This table gives the density of states near the Fermi level and Fermi velocity of 6 crystals of space group I4/mmm that contain indium as calculated with optB88-vdW in VASP. Lattice and atomic positions were taken from an earlier relaxation carried out with PBEsol. The mean atomic mass is given for reference and is obtained from the formula alone.

```
crystal  DOS within 0.2 eV of the Fermi level (states/eV per atom)  mean atomic mass (u)  mean Fermi velocity (×10⁵ m/s)
In3Pd                                                          0.4                112.72                           10.07
In3Ag                                                          0.4                113.08                           12.49
In3Cu                                                          0.4                102.00                           12.62
In3Au                                                          0.5                135.36                           12.63
InHg2                                                          0.3                172.00                           12.75
In                                                             0.4                114.82                           14.96
```

Crystals with a higher Fermi velocity tend to have a higher mean atomic mass as well. The tendency does not hold for In3Cu compared with In3Pd. With 12.62 ×10⁵ m/s its Fermi velocity is higher than the 10.07 ×10⁵ m/s of In3Pd, while its mean atomic mass of 102.00 u is lower than 112.72 u.